Calculated defect formation energy, outward shift of the neighbours and maximum shift of a host atom of point defects in crystals that contain nitrogen

For 9 point defects in crystals that contain nitrogen, the defect formation energy, outward shift of the neighbours and maximum shift of a host atom were calculated with SevenNet-l3i5, using SevenNet 0.13.0. The table collects the results.

```
crystal     crystal structure                                                                      defect  defect formation energy (eV)  mean outward shift of neighbours (Å)  max. shift of a host atom (Å)
HfTiN2                 P4/mmm  Hf-on-Ti antisite, +2% biaxial strain in the (001) plane, cell of 32 atoms                        -0.160                                   0.0                           0.03
Ti2AlN               P6_3/mmc                                         Al-on-Ti antisite, cell of 32 atoms                         1.571                                   0.0                           0.04
Sc2AlIn3N6                 Pm                   N vacancy (next to 2 Al, 3 In and 1 Sc), cell of 23 atoms                         1.722                                   0.0                           0.20
Si5GeN8                  R-3m                           Ge-on-Si antisite (4-fold site), cell of 28 atoms                         2.175                                   0.1                           0.08
Si3Ge3N8                   C2                           Ge-on-Si antisite (site 2 of 2), cell of 28 atoms                         2.258                                   0.1                           0.09
Ge2SiN4                 I-42d                                         Ge-on-Si antisite, cell of 28 atoms                         2.438                                   0.1                           0.09
Ta3CN2                   Pmm2                                  Ta vacancy (site 1 of 4), cell of 23 atoms                         3.593                                   0.2                           0.24
GaIn3N4                  P3m1                                  In vacancy (site 1 of 3), cell of 31 atoms                         6.107                                   0.1                           0.25
GaAlN2                   P3m1                                                Ga vacancy, cell of 35 atoms                         7.538                                   0.1                           0.22
```

The In vacancy in GaIn3N4 has the largest maximum shift of a host atom in the table, 0.25 Å, and the Hf-on-Ti antisite in HfTiN2 has the smallest, at 0.03 Å. Crystals with a higher defect formation energy mostly have a larger maximum shift of a host atom as well.

The Ge-on-Si antisite in Si3Ge3N8 and the N vacancy in Sc2AlIn3N6 go against the tendency. With 2.258 eV against 1.722 eV, the defect formation energy of the Ge-on-Si antisite in Si3Ge3N8 is higher, while its maximum shift of a host atom, 0.09 Å, is smaller than that of the N vacancy in Sc2AlIn3N6, 0.20 Å. Averaged over the 3 crystals that contain germanium, the maximum shift of a host atom is 0.09 Å. For the remaining crystals it is 0.16 Å.